# Calculated net spin moments per atom of crystals that contain hafnium

For 9 crystals that contain hafnium, the net spin moments per atom were calculated with LDA in Quantum ESPRESSO 7.5 and are given in the table. The crystal structures were relaxed beforehand, with PBEsol. A note on the mass column. No calculation is needed for it. It comes from the chemical formula alone.

| crystal | structure | mean atomic mass (u) | net moment per atom (μB) |
|---|---|---|---|
| Hf3CrN4 | Pm-3m | 80 | 0.37 |
| Hf2VCN2 | I4mm | 75 | 0.00 |
| Hf2TiCrN4 | Pmm2 | 64 | 0.23 |
| HfTi2NbO8 | P422 | 41 | 0.08 |
| Sr2HfMnO6 | P4/mmm | 50 | 0.30 |
| BaHfFe2O6 | P4/mmm | 52 | 0.41 |
| HfMnO3 | R3c | 56 | 1.00 |
| Sr2HfRuO6 | C2/m | 55 | 0.19 |
| HfVCoSi2 | I-4m2 | 69 | 0.31 |

Start with the extremes. HfMnO3 has the largest net spin moment per atom in the table, at 1.00 μB. Hf2VCN2 has the smallest, at 0.00 μB. Look at the mean atomic mass and net spin moment per atom columns side by side. No clear trend appears in this set. A similar mean atomic mass does not mean a similar net spin moment per atom. HfMnO3 and Sr2HfRuO6 show this. The mean atomic mass is 56 u against 55 u, but the net spin moment per atom is 1.00 μB against 0.19 μB.